### Computed gap between filled and empty levels and maximum atomic spin moment of selected point defects in crystals that contain sulfur

In the table, calculated values of the gap between filled and empty levels and maximum atomic spin moment are given for 9 point defects in crystals that contain sulfur. The calculations were performed with VASP 6.6.1 at the HSE06 level. Structural relaxation had been performed with r2SCAN before the calculations reported here.

| crystal | crystal structure | defect | gap between filled and empty levels (eV) | max. spin moment of an atom (μB) |
|---|---|---|---|---|
| Cu2ZnSnS4 | I-4 | Mo-doped, cell of 40 atoms | 1.507 | 1.6 |
| ZnS | zinc blende | Cr-doped, cell of 32 atoms | 1.077 | 3.6 |
| TaCr3Ag2S8 | R-3m | S vacancy (next to 1 Ag and 3 Cr), cell of 27 atoms | 1.005 | 3.1 |
| PdS | P4_2/m | Fe-doped, cell of 32 atoms | 0.666 | 2.1 |
| WSeS | – | 14.3% Bi, sheet | 0.375 | 0.2 |
| In4SeS5 | C2 | Cd-doped, cell of 40 atoms | 0.362 | 0.2 |
| Ga2Ag2TeS3 | C2 | As-doped, cell of 32 atoms | 0.000 | 0.2 |
| BeS | zinc blende | Sb-doped, cell of 54 atoms | 0.000 | 0.4 |
| LiZnPS4 | I-4 | Ge-doped, cell of 35 atoms | 0.000 | 0.1 |

A larger gap between filled and empty levels is, in most cases, accompanied by a larger maximum atomic spin moment. A departure from this tendency is seen for Mo-doped Cu2ZnSnS4 and the S vacancy in TaCr3Ag2S8. Although the gap between filled and empty levels of Mo-doped Cu2ZnSnS4 (1.507 eV) is larger than that of the S vacancy in TaCr3Ag2S8 (1.005 eV), its maximum atomic spin moment is smaller, at 1.6 μB against 3.1 μB. An exception is likewise recorded for WSeS with 14.3% Bi relative to Sb-doped BeS. The larger gap between filled and empty levels belongs to WSeS with 14.3% Bi, at 0.375 eV against 0.000 eV, yet a maximum atomic spin moment of 0.2 μB is obtained for WSeS with 14.3% Bi, which is smaller than the 0.4 μB of Sb-doped BeS.